I calculated the band gaps of 8 crystals that contain cadmium with r2SCAN, running VASP 6.6.1, and set out the values in the table below. I did not relax the structures with the method used for the properties but beforehand, with PBE. I have included the mean atomic mass for reference. It is taken from the formula, not computed.

| crystal | mean atomic mass (u) | band gap (eV) |
|---|---|---|
| Cd2BiCl (P-6m2) | 117.3 | 0.0 |
| Cd5Te3Se2 (R3m) | 110.3 | 0.6 |
| Cd3HgSe2S2 (Pmm2) | 95.0 | 0.7 |
| MgCd3 (P6_3/mmc) | 90.4 | 0.0 |
| Mn2CdSb (P-6m2) | 86.0 | 0.0 |
| CdCl2 (I-42d) | 61.1 | 3.9 |
| ZnIn4CdO8 (F-43m) | 54.6 | 1.5 |
| MgCdC2O6 (R-3) | 25.7 | 4.1 |

I find that mean atomic mass and band gap tend to move in opposite directions: where the mean atomic mass is higher, the band gap is usually smaller. Consider Cd5Te3Se2 and MgCd3. The mean atomic mass is 110.3 u for Cd5Te3Se2 and 90.4 u for MgCd3, so Cd5Te3Se2 has the higher mean atomic mass. Its band gap, however, is larger: 0.6 eV, as against 0.0 eV.